The table lists Drude plasma energy, volume per atom, product of resistivity and mean free path and electron mean free path at 300 K for 9 crystals that contain vanadium, calculated with r2SCAN in the unnamed code.

| crystal | structure | Drude plasma energy (eV) | volume per atom (Å³) | resistivity × mean free path (×10⁻¹⁶ Ω m²) | electron mean free path at 300 K (nm) |
|---|---|---|---|---|---|
| VH2 | fluorite | 5.15 | 6.12 | 7.08 | 5.07 |
| TaNbVN3 | P-6 | 2.70 | 10.65 | 30.17 | 15.68 |
| V2C | CdI2 type | 2.73 | 10.76 | 22.12 | 11.16 |
| V2AlC | R-3m | 3.95 | 12.08 | 9.49 | 2.61 |
| VSi2 | I4/mmm | 4.98 | 12.55 | 11.40 | 10.78 |
| VP | NiAs type | 3.11 | 13.28 | 15.39 | 5.44 |
| V5In | Cmmm | 3.16 | 14.48 | 14.50 | 2.88 |
| TaV | CsCl type | 8.16 | 15.70 | 3.97 | 2.10 |
| TaV | P4/mmm | 6.66 | 15.78 | 5.16 | 1.90 |

Crystals with a larger product of resistivity and mean free path mostly have a longer electron mean free path at 300 K as well. Compare V2AlC (product of resistivity and mean free path 9.49 ×10⁻¹⁶ Ω m², electron mean free path at 300 K 2.61 nm) with VH2 (product of resistivity and mean free path 7.08 ×10⁻¹⁶ Ω m², electron mean free path at 300 K 5.07 nm). Here the crystal with the larger product of resistivity and mean free path has the shorter electron mean free path at 300 K. The longest electron mean free path at 300 K in the table belongs to TaNbVN3 (15.68 nm), the shortest to TaV (P4/mmm) (1.90 nm).